The following table covers 9 crystals of two elements. Their Young's modulus and volume per atom are not measured values but results of HSE06 calculations that I carried out with the unnamed code. The mean atomic mass is fixed by the formula of each crystal and is therefore not a calculated result.

| crystal | structure | Young's modulus (GPa) | mean atomic mass (u) | volume per atom (Å³) |
|---|---|---|---|---|
| TiO2 | Fd-3m | 55 | 27 | 23.92 |
| In2Rh | P4/mmm | 126 | 111 | 21.02 |
| InMo3 | P4/mmm | 229 | 101 | 16.87 |
| TaMo7 | P4/mmm | 346 | 107 | 15.68 |
| GaPd | CsCl type | 86 | 88 | 14.70 |
| V2Al | I4/mmm | 262 | 43 | 13.89 |
| Co3Pt | Cu3Au type | 200 | 93 | 12.73 |
| TaB | rock salt | 429 | 96 | 11.98 |
| TaC | rock salt | 600 | 96 | 11.01 |

The Young's modulus ranges from 55 GPa for TiO2 to 600 GPa for TaC. As a tendency, the volume per atom and the Young's modulus run in opposite directions: the crystals whose volume per atom is larger mostly have a Young's modulus that is lower. Compared with Co3Pt, TaMo7 has a larger volume per atom, 15.68 Å³ against 12.73 Å³. Its Young's modulus, however, is higher: 346 GPa for TaMo7 and 200 GPa for Co3Pt. InMo3 and GaPd form another exception. In my results the volume per atom of InMo3 is 16.87 Å³ and that of GaPd is 14.70 Å³, making it the larger volume per atom of the two. The Young's modulus of InMo3, however, is 229 GPa, which is higher than the 86 GPa found for GaPd. The 3 crystals that contain tantalum have a mean Young's modulus of 458 GPa, and the others one of 160 GPa.